## Table of defect formation energy and maximum shift of a host atom for aluminium vacancies

The defect formation energy and maximum shift of a host atom of 19 aluminium vacancies were calculated with r2SCAN in VASP 6.6.1 and are tabulated below.

```
crystal      crystal structure                                                      defect  defect formation energy (eV)  max. shift of a host atom (Å)
AlGaS3                      Cm                  Al vacancy (4-fold site), cell of 29 atoms                          5.30                           0.70
Sr3AlO                   Pm-3m                                Al vacancy, cell of 39 atoms                          0.78                           0.08
Nb6AlIn                   Pm-3                                Al vacancy, cell of 31 atoms                          4.28                           0.07
Al4BAs5                    R3m                  Al vacancy (site 4 of 4), cell of 29 atoms                          4.16                           0.25
Al5Ga3As8                   Cm                  Al vacancy (site 4 of 4), cell of 31 atoms                          4.43                           0.09
Al5GaAs3P3                P3m1                  Al vacancy (site 2 of 5), cell of 47 atoms                          5.11                           0.26
ScAl2BiO6                   R3                  Al vacancy (site 2 of 2), cell of 39 atoms                         10.38                           0.30
Ti4Nb3Al9               P4/mmm        Al vacancy (next to 8 Al and 4 Ti), cell of 31 atoms                          1.36                           0.05
TiNbAl6                   C2/m  Al vacancy (next to 8 Al, 2 Nb and 2 Ti), cell of 23 atoms                          2.58                           0.07
AlP                       Pa-3                                Al vacancy, cell of 31 atoms                          4.17                           0.54
GaAlAs2                   P3m1                  Al vacancy (site 1 of 4), cell of 47 atoms                          4.34                           0.15
Y2ScAlO6                   R-3                                Al vacancy, cell of 39 atoms                         13.16                           0.55
AlIn2N3                   P3m1                  Al vacancy (site 1 of 2), cell of 35 atoms                          7.80                           0.63
TiTaAl4                   Amm2                  Al vacancy (site 1 of 4), cell of 35 atoms                          1.66                           0.08
Mg3Al2O6                   R3m                  Al vacancy (6-fold site), cell of 43 atoms                         11.23                           0.30
TiAl                    P4/mmm                                Al vacancy, cell of 31 atoms                          3.01                           0.01
AlIn2As3                 I-4m2                                Al vacancy, cell of 29 atoms                          4.40                           0.17
TaNb3Al4O16               Immm                  Al vacancy (site 2 of 2), cell of 23 atoms                         13.09                           0.36
NbAl10Mo                  P312                  Al vacancy (site 5 of 5), cell of 35 atoms                          2.48                           0.11
```

Among these crystals the maximum shift of a host atom is largest for the Al vacancy in AlGaS3 (0.70 Å) and smallest for the Al vacancy in TiAl (0.01 Å). A higher defect formation energy tends to go with a larger maximum shift of a host atom. Although the defect formation energy of the Al vacancy in Nb6AlIn is higher than that of the Al vacancy in NbAl10Mo (4.28 eV against 2.48 eV), its maximum shift of a host atom is smaller (0.07 Å against 0.11 Å). The defect formation energy of the Al vacancy in Al4BAs5 (4.16 eV) is close to that of the Al vacancy in AlP (4.17 eV), while the maximum shift of a host atom is 0.25 Å and 0.54 Å respectively. For the 4 crystals that contain titanium, the mean maximum shift of a host atom is 0.05 Å, against 0.30 Å for the others. Each defect is neutral, and its energy assumes that atoms are exchanged with the pure elements.